For 12 crystals of space group P2_1/m, the lattice parameter b, Poisson's ratio and formation energy were calculated with SevenNet-l3i5, using SevenNet. The results are collected in the following table.

<table>
<tr><th>crystal</th><th>b (Å)</th><th>Poisson's ratio</th><th>formation energy (eV/atom)</th></tr>
<tr><td>GeSn2N4</td><td>3.357</td><td>0.351</td><td>0.174</td></tr>
<tr><td>SiGeSnN4</td><td>3.154</td><td>0.345</td><td>−0.251</td></tr>
<tr><td>CoNiB2</td><td>3.045</td><td>0.366</td><td>−0.334</td></tr>
<tr><td>FeCoB2</td><td>3.006</td><td>0.340</td><td>−0.397</td></tr>
<tr><td>Ni2SiGe</td><td>3.408</td><td>0.371</td><td>−0.413</td></tr>
<tr><td>VCo2PtSi2</td><td>3.670</td><td>0.367</td><td>−0.597</td></tr>
<tr><td>ZrHfSe4</td><td>3.936</td><td>0.325</td><td>−1.264</td></tr>
<tr><td>ZrHfS4</td><td>3.787</td><td>0.287</td><td>−1.504</td></tr>
<tr><td>CsLuSeS</td><td>4.106</td><td>0.259</td><td>−1.758</td></tr>
<tr><td>HfTi2N3</td><td>3.084</td><td>0.289</td><td>−1.764</td></tr>
<tr><td>YSc2N3</td><td>3.293</td><td>0.223</td><td>−1.834</td></tr>
<tr><td>ZrGeO4</td><td>3.709</td><td>0.293</td><td>−2.384</td></tr>
</table>

Among the crystals of the table, Ni2SiGe had the highest Poisson's ratio, at 0.371, and YSc2N3 the lowest, at 0.223. Where the Poisson's ratio was higher, the formation energy was mostly higher too. One exception was Ni2SiGe: its Poisson's ratio was higher than that of GeSn2N4 (0.371 against 0.351), yet its formation energy, −0.413 eV/atom, was lower than the 0.174 eV/atom of GeSn2N4. Crystals that contain silicon, of which there were 3, had a mean Poisson's ratio of 0.361, compared with 0.304 for all others.